Using VASP 6.6.1 with AM05, we calculated the density of states near the Fermi level and Fermi velocity of 9 crystals of three elements, and the results are collected in the table. All crystal structures had been relaxed with r2SCAN before these calculations. Values of mean atomic mass follow from the formula alone.

```
crystal          DOS within 0.2 eV of the Fermi level (states/eV per atom)  mean atomic mass (u)  mean Fermi velocity (×10⁵ m/s)
TaCo2Mo (Cmmm)                                                         1.0                 98.69                             3.9
ZrNbC (R3m)                                                            0.7                 65.38                             3.8
CrWN2 (Pmm2)                                                           0.6                 65.96                             3.3
CuSbSe2 (R3m)                                                          0.5                 85.81                             4.1
TiNbN2 (P4/mmm)                                                        0.5                 42.20                             7.5
CuSbTe2 (R3m)                                                          0.4                110.13                             4.0
ZrHfN2 (P-3m1)                                                         0.4                 74.43                             4.1
NbAlC (R3m)                                                            0.2                 43.97                             5.6
ZnPbTe2 (R-3m)                                                         0.2                131.94                             5.5
```

Sorting by density of states near the Fermi level shows a tendency: the higher the density of states near the Fermi level, the lower the Fermi velocity, with some departures. TaCo2Mo and CrWN2 run against this tendency: TaCo2Mo has the higher density of states near the Fermi level of the two (1.0 states/eV per atom against 0.6 states/eV per atom), yet its Fermi velocity is higher (3.9 ×10⁵ m/s against 3.3 ×10⁵ m/s). At 7.5 ×10⁵ m/s, the Fermi velocity of TiNbN2 is the highest listed. CrWN2 sits at the other end with 3.3 ×10⁵ m/s.